**Calculated surface energy, electron affinity and minimum direct gap for films that contain indium**

The table gives calculated surface energy, electron affinity and minimum direct gap for 14 films that contain indium. The calculations were done in Quantum ESPRESSO at the PBEsol level.

| crystal | crystal structure | film | surface energy (J/m²) | electron affinity (eV) | minimum direct gap (eV) |
|---|---|---|---|---|---|
| In4CdP4Se(11-20) | R3m | 4.2 Å | 0.507 | 3.68 | 1.7 |
| AlGaInP3(010) | Imm2 | 4.0 Å | 0.682 | 3.87 | 1.7 |
| Ga2InP3(110) | Cmc2_1 | 11.6 Å | 0.689 | 3.90 | 1.6 |
| AgInTe2(11-20) | R3m | 6.9 Å | 0.268 | 4.67 | 0.4 |
| In5SbAs3P(11-20) | R3m | 6.5 Å | 0.542 | 4.55 | 0.6 |
| GaIn4As3P2(11-20) | R3m | 8.4 Å | 0.532 | 4.00 | 1.1 |
| GaInP2(11-20) | R3m | 10.0 Å | 0.707 | 4.30 | 1.3 |
| InBSbP(11-20) | P3m1 | 5.8 Å | 0.591 | 4.69 | 0.6 |
| Al4InAs2P3(100) | Imm2 | 4.0 Å | 0.696 | 3.81 | 1.8 |
| GaIn2Sb3(11-20) | P3m1 | 4.5 Å | 0.387 | 3.83 | 1.3 |
| AlInCu2O4(10-10) | P-3m1 | 13.3 Å | 0.481 | 4.48 | 0.8 |
| Al2GaInSb2P2(010) | Cm | 4.1 Å | 0.443 | 3.75 | 1.6 |
| In2O3(0001) | R-3c | 19.3 Å | 1.209 | 5.24 | 1.2 |
| Ga2In3As2P3(010) | Imm2 | 4.1 Å | 0.550 | 3.89 | 1.0 |

Looking at the minimum direct gap, the two ends are Al4InAs2P3(100) (1.8 eV) and AgInTe2(11-20) (0.4 eV). In general, the minimum direct gap goes down as the electron affinity goes up, although not in every case. GaInP2(11-20) and Ga2In3As2P3(010) depart from this pattern. The electron affinity is larger for GaInP2(11-20) (4.30 eV) than for Ga2In3As2P3(010) (3.89 eV), yet the minimum direct gap of GaInP2(11-20), at 1.3 eV, is larger than the 1.0 eV found for Ga2In3As2P3(010). The same thing happens with In2O3(0001) and In5SbAs3P(11-20). Even though In2O3(0001) has the larger electron affinity, at 5.24 eV versus 4.55 eV, its minimum direct gap is larger: 1.2 eV for In2O3(0001) and 0.6 eV for In5SbAs3P(11-20). If we only looked at the electron affinity, Ga2InP3(110) and Ga2In3As2P3(010) would seem alike (3.90 eV and 3.89 eV), but the minimum direct gap separates them clearly (1.6 eV against 1.0 eV).